Comparing degrees of spin polarisation near the Fermi level among crystals of space group R-3m

Using VASP with MS2, the degrees of spin polarisation near the Fermi level were calculated for 13 crystals of space group R-3m, and the results are gathered in the table. Before these calculations, all structures were relaxed with PBEsol. The mean atomic mass in the table requires no calculation, since it follows from the formula.

```
crystal     degree of spin polarisation (%)  mean atomic mass (u)
CoPt                                   68.3                   127
FeNi                                   64.4                    57
Fe2TeO                                 52.6                    64
FePt                                   50.5                   125
TiCr4C5                                47.0                    32
Mn2Ni4AuSi                             34.9                    71
NbCr4C5                                34.0                    36
CoCu3                                  29.5                    62
Mn2Ni4HgSi                             27.4                    72
Fe3Pb2                                 19.4                   116
NiPt                                   18.7                   127
FeRu                                    3.4                    78
Co3Pb2                                  3.1                   118
```

The mean atomic mass does not follow the degree of spin polarisation near the Fermi level in any clear way across this set. Of all entries, CoPt shows the highest degree of spin polarisation near the Fermi level, 68.3 %, and Co3Pb2 the lowest, 3.1 %.